### Table of films with (11-20) faces with surface energy and mean nearest-neighbour distance

Here are 10 films with (11-20) faces with their surface energy and mean nearest-neighbour distance. These values come from MACE-MPA-0 calculations run in MACE 0.3.16.

\begin{tabular}{lrrrr}
\hline
crystal & crystal structure & film & surface energy (J/m²) & mean nearest-neighbour distance (Å) \\
\hline
TiNbCN(11-20) & R3m & 9.3 Å & 2.465 & 2.09 \\
NbMoN2(11-20) & P6\_3/mmc & 7.3 Å & 2.029 & 2.09 \\
ZnSiP2(11-20) & P3m1 & 7.5 Å & 0.451 & 2.25 \\
Mn2Co2SiGe(11-20) & P-6m2 & 4.0 Å & 1.638 & 2.45 \\
GaCuPtAs(11-20) & P3m1 & 3.8 Å & 0.731 & 2.47 \\
AlInSbP(11-20) & R3m & 8.4 Å & 0.275 & 2.51 \\
In5Sb2AsP2(11-20) & R3m & 8.7 Å & 0.386 & 2.64 \\
InNiAg(11-20) & P3m1 & 4.4 Å & 0.764 & 2.67 \\
NaInSe2(11-20) & R-3m & 6.0 Å & 0.406 & 2.71 \\
BaCd2Sb2(11-20) & P-3m1 & 4.9 Å & 0.405 & 2.98 \\
\hline
\end{tabular}

Although Mn2Co2SiGe(11-20) and GaCuPtAs(11-20) nearly match in mean nearest-neighbour distance (2.45 Å, 2.47 Å), their surface energy values of 1.638 J/m² and 0.731 J/m² are clearly apart. There is a general tendency for the surface energy to be lower when the mean nearest-neighbour distance is larger, but it is a tendency, not a strict rule. For NaInSe2(11-20) and AlInSbP(11-20), the mean nearest-neighbour distance is 2.71 Å and 2.51 Å, and the surface energy is 0.406 J/m² and 0.275 J/m². Here the crystal with the larger mean nearest-neighbour distance has the higher surface energy, against the tendency.